The band gaps of crystals of space group R3m

This table collects calculated band gaps for 9 crystals of space group R3m. The calculations were carried out in CP2K with PBE. Before these calculations, the structures were relaxed using a different method, PBEsol. The mean atomic mass is fixed by the formula, so it is not one of the calculated results.

```
crystal      mean atomic mass (u)  band gap (eV)
MgScZnAl3O8                  24.5          4.025
Si6SnC7                      26.5          0.766
LaFeAs2O6                    44.1          1.198
Mg4Cu4Se3S5                  46.8          0.000
Mg4Zn4Se3S5                  47.2          1.799
ScAlTeC                      52.9          0.666
BaGeCO                       59.5          0.000
VWCN                         65.2          0.000
HfFe2MoSb2                  104.9          0.387
```

The data suggest that the mean atomic mass tends to decrease as the band gap increases, even if not every crystal follows this. One exception concerns Mg4Zn4Se3S5 and Si6SnC7. The band gap is larger for Mg4Zn4Se3S5 (1.799 eV) than for Si6SnC7 (0.766 eV), while the mean atomic mass of Mg4Zn4Se3S5, at 47.2 u, is higher than that of Si6SnC7, at 26.5 u. Taking the 3 crystals that contain magnesium on their own gives a mean band gap of 1.941 eV, while the rest of the table averages 0.503 eV.